Crystals of three elements: mean nearest-neighbour distance, elastic constant C12 and elastic constant C11

For 12 crystals of three elements I give here the mean nearest-neighbour distance, elastic constant C12 and elastic constant C11. The values come from my own calculations with PET-OMAD-S, run in UPET.

| crystal | structure | mean nearest-neighbour distance (Å) | C12 (GPa) | C11 (GPa) |
|---|---|---|---|---|
| K4CdBi2 | R-3m | 3.2418 | 6.0 | 20 |
| Cu2AuI3 | P3m1 | 2.5916 | 36.9 | 59 |
| HfWC | P3m1 | 2.1744 | 116.2 | 398 |
| W2SiC | R-3m | 2.2777 | 269.0 | 288 |
| TiCdAs2 | R3m | 2.4749 | 61.8 | 82 |
| Na3PSe4 | P-42_1c | 2.4988 | 13.7 | 39 |
| Tl3I2Br | P4/mmm | 3.4965 | 14.4 | 38 |
| Zr3Ge3N8 | R-3m | 1.9755 | 128.9 | 374 |
| Si5Ge4C | R3m | 2.2385 | 55.4 | 148 |
| BaAgSb | P6_3/mmc | 3.0462 | 29.9 | 96 |
| TaGaC2 | P6_3mc | 2.0214 | 143.5 | 279 |
| In2Bi3Sb | P-6m2 | 3.1221 | 40.3 | 41 |

Where one crystal has a higher elastic constant C11 than another, its mean nearest-neighbour distance is usually smaller. BaAgSb has a higher elastic constant C11 than Na3PSe4 (96 GPa against 39 GPa), yet its mean nearest-neighbour distance is larger: 3.0462 Å against 2.4988 Å. The mean nearest-neighbour distance ranges from 1.9755 Å for Zr3Ge3N8 to 3.4965 Å for Tl3I2Br.